Calculations with SevenNet-l3i5 in SevenNet 0.13.0 give the estimated Vickers hardness, density, longitudinal speed of sound and elastic constant C12 of the 10 crystals of space group P3m1 that contain tin shown in the table.

| crystal | estimated Vickers hardness (GPa) | density (g/cm³) | longitudinal speed of sound (km/s) | C12 (GPa) |
|---|---|---|---|---|
| Si7Sn9 | 2.75 | 4.575 | 4.05 | 37.53 |
| Si7Sn5 | 3.98 | 4.145 | 4.75 | 37.91 |
| Si3Sn4C | 3.76 | 4.733 | 4.35 | 40.23 |
| SiGe2Sn3 | 2.49 | 5.090 | 3.89 | 41.54 |
| Si3Ge3Sn2 | 3.79 | 4.464 | 4.53 | 42.19 |
| Si3Ge2Sn | 4.97 | 4.066 | 5.21 | 47.86 |
| Si2Ge3Sn | 4.31 | 4.497 | 4.82 | 48.30 |
| Si5Ge6Sn | 4.50 | 4.144 | 5.10 | 49.82 |
| Si11Sn | 6.25 | 2.747 | 7.03 | 53.58 |
| Si4SnC5 | 16.63 | 4.169 | 9.17 | 149.85 |

Of all entries, Si4SnC5 has the highest longitudinal speed of sound (9.17 km/s) and SiGe2Sn3 the lowest (3.89 km/s). Every crystal holds the same rank by longitudinal speed of sound as by estimated Vickers hardness.